The table below lists the calculated maximum gap near the Fermi level, change in volume per atom and distance to the site's neighbours of 17 phosphorus-doped crystals. All values were obtained with PBE+D3(BJ) in VASP 6.6.1.

| crystal | crystal structure | defect | max. gap near the Fermi level (eV) | change in volume (%) | mean distance to neighbours (Å) |
|---|---|---|---|---|---|
| Bi3SbTe6 | R3m | P-doped, cell of 30 atoms | 0.221 | -2.173 | 2.739 |
| MoSeS | P6_3mc | P-doped, +1.5% biaxial strain in the (0001) plane, cell of 24 atoms | 0.294 | -1.626 | 2.411 |
| Hf2SeS3 | P3m1 | P-doped, cell of 24 atoms | 0.313 | -1.611 | 2.566 |
| MoSe2 | P6_3/mmc | P-doped, cell of 24 atoms | 0.340 | -1.622 | 2.405 |
| Mo2TeS3 | Cm | P-doped, cell of 24 atoms | 0.360 | -3.077 | 2.425 |
| WMoSe4 | P-6m2 | P-doped, cell of 24 atoms | 0.403 | -1.389 | 2.411 |
| NbSeSBr2 | C2/m | P-doped, cell of 30 atoms | 0.448 | -0.094 | 2.225 |
| WMoS4 | P-6m2 | P-doped, cell of 24 atoms | 0.453 | -0.945 | 2.417 |
| Mo2TeSe3 | P3m1 | P-doped, cell of 24 atoms | 0.508 | -2.267 | 2.401 |
| HfS2 | CdI2 type | P-doped, cell of 27 atoms | 0.518 | -1.591 | 2.558 |
| HfSnS4 | P3m1 | P-doped, cell of 24 atoms | 0.581 | -1.591 | 2.569 |
| WS2 | P6_3/mmc | P-doped, cell of 24 atoms | 0.614 | -0.818 | 2.417 |
| CdH2O2 | P-3m1 | P-doped, −1.6% biaxial strain in the (0001) plane, cell of 30 atoms | 0.851 | 6.424 | 1.415 |
| Ti2CO2 | I-4m2 | P-doped, cell of 25 atoms | 0.919 | -0.199 | 2.502 |
| VAsO5 | Pmn2_1 | P-doped, cell of 28 atoms | 1.467 | -1.517 | 1.687 |
| MgAl2Se2S2 | R-3m | P-doped, −2.4% biaxial strain in the (0001) plane, cell of 28 atoms | 2.318 | -0.311 | 2.316 |
| CaH2O2 | P-3m1 | P-doped, cell of 30 atoms | 2.618 | 11.508 | 1.413 |

The change in volume per atom and the maximum gap near the Fermi level largely move together, so a larger change in volume per atom mostly comes with a larger maximum gap near the Fermi level. The trend does not hold for P-doped NbSeSBr2 and P-doped VAsO5. Although the change in volume per atom of P-doped NbSeSBr2, -0.094 %, is larger than that of P-doped VAsO5, -1.517 %, its maximum gap near the Fermi level is smaller, at 0.448 eV against 1.467 eV. The same kind of exception also appears for P-doped Hf2SeS3 and P-doped Mo2TeSe3, where the larger change in volume per atom belongs to P-doped Hf2SeS3 (-1.611 % against -2.267 %) and yet the maximum gap near the Fermi level of P-doped Hf2SeS3 is smaller, at 0.313 eV compared with 0.508 eV for P-doped Mo2TeSe3. Of all the entries, P-doped CaH2O2 reaches the largest change in volume per atom, 11.508 %, whereas P-doped Mo2TeS3 shows the smallest, -3.077 %. The mean change in volume per atom is 4.054 % among the 4 crystals that contain oxygen and -1.470 % among the rest.